## Calculated minimum optical phonon frequency, volume per atom and maximum zone-centre phonon frequency without LO shift for crystals of space group Pmm2

Calculated values of minimum optical phonon frequency, volume per atom and maximum zone-centre phonon frequency without LO shift are given for 7 crystals of space group Pmm2. The calculations used r2SCAN in VASP.

```
crystal,min. optical phonon at Γ (cm⁻¹),volume per atom (Å³),"max. phonon at Γ, no LO shift (cm⁻¹)"
GaIn3Sb2AsP,44.7,29.490,301.21
GaInSbP,62.3,27.190,304.29
VCd2SbAs4,41.2,27.002,335.29
Ga4SbAs3,58.5,24.195,265.78
TaNb2VN4,181.6,10.323,660.21
TiMoN2,256.7,9.817,626.35
Al3BN4,208.3,9.230,914.31
```

The volume per atom and the minimum optical phonon frequency broadly run in opposite directions: crystals with a larger volume per atom generally have a lower minimum optical phonon frequency. Compare GaIn3Sb2AsP with VCd2SbAs4: the volume per atom is 29.490 Å³ against 27.002 Å³, so larger for GaIn3Sb2AsP, while the minimum optical phonon frequency of GaIn3Sb2AsP is higher, 44.7 cm⁻¹ against 41.2 cm⁻¹. Crystals that contain antimony (4 in the table) average 26.969 Å³ in volume per atom, and the rest 9.790 Å³.